Crystals that contain sulfur: calculated band gap, volume per atom and density

Calculated values of the band gap, volume per atom and density for 9 crystals that contain sulfur are summarized below. The calculations used r2SCAN as implemented in VASP. Unlike the other columns, the mean atomic mass is fixed by the formula and was not calculated.

<table>
<tr><th>crystal</th><th>structure</th><th>band gap (eV)</th><th>mean atomic mass (u)</th><th>volume per atom (Å³)</th><th>density (g/cm³)</th></tr>
<tr><td>ZnCdHg2Se2S2</td><td>Pmm2</td><td>0.389</td><td>100.13</td><td>25.82</td><td>6.44</td></tr>
<tr><td>Cu3BiS4</td><td>I-42m</td><td>0.000</td><td>65.98</td><td>20.20</td><td>5.42</td></tr>
<tr><td>Al2Hg3S6</td><td>R3</td><td>1.501</td><td>77.10</td><td>24.55</td><td>5.21</td></tr>
<tr><td>CaPbS2</td><td>P4/mmm</td><td>0.980</td><td>77.85</td><td>25.07</td><td>5.16</td></tr>
<tr><td>YS</td><td>rock salt</td><td>0.000</td><td>60.48</td><td>21.06</td><td>4.77</td></tr>
<tr><td>CoSO4</td><td>Cmcm</td><td>1.563</td><td>25.83</td><td>11.03</td><td>3.89</td></tr>
<tr><td>Mg5PbTeSe4S</td><td>Cm</td><td>1.858</td><td>67.02</td><td>28.63</td><td>3.89</td></tr>
<tr><td>V4FeS8</td><td>F-43m</td><td>0.000</td><td>39.70</td><td>17.84</td><td>3.69</td></tr>
<tr><td>Ca2Mg4Se3S3</td><td>P2/c</td><td>2.915</td><td>42.54</td><td>20.78</td><td>3.40</td></tr>
</table>

As a rule, though not without exceptions, the crystals with the larger volumes per atom also show the higher mean atomic masses. Mg5PbTeSe4S runs against this trend. Its volume per atom is larger than that of CaPbS2 (28.63 Å³ against 25.07 Å³), yet its mean atomic mass is lower (67.02 u against 77.85 u).